This table gives calculated mean nearest-neighbour distance, density and formation energy for 8 crystals that contain nitrogen. The calculations used PBEsol and were run in VASP.

```
crystal              mean nearest-neighbour distance (Å)  density (g/cm³)  formation energy (eV/atom)
Fe2N2O7 (C2/m)                                    1.4947             4.21                       −0.27
B4As3N (Pmm2)                                     1.8248             5.09                        0.01
YSc2Ga2N5 (R-3m)                                  2.2091             5.82                       −1.22
HfTi4NbN6 (P3m1)                                  2.1292             7.68                       −1.82
Lu2Sc3N5 (Immm)                                   2.2612             7.73                       −2.07
Zr6HfRuN8 (P2/m)                                  2.2194             8.50                       −1.66
Zr2Hf2NbC3N2 (Imm2)                               2.2622             9.78                       −1.33
HfW2Mo3N6 (P-3m1)                                 2.1700            12.55                       −0.70
```

The mean nearest-neighbour distance mostly goes up with the density. The tendency does not hold for HfW2Mo3N6 and Lu2Sc3N5. With 12.55 g/cm³, HfW2Mo3N6 has a higher density than Lu2Sc3N5 (7.73 g/cm³), while its mean nearest-neighbour distance, 2.1700 Å, is smaller than that of Lu2Sc3N5 (2.2612 Å). The mean nearest-neighbour distance is largest for Zr2Hf2NbC3N2 (2.2622 Å) and smallest for Fe2N2O7 (1.4947 Å). Keep in mind that some of these crystals have only been described on paper. The calculations do not tell us whether all of them can be made.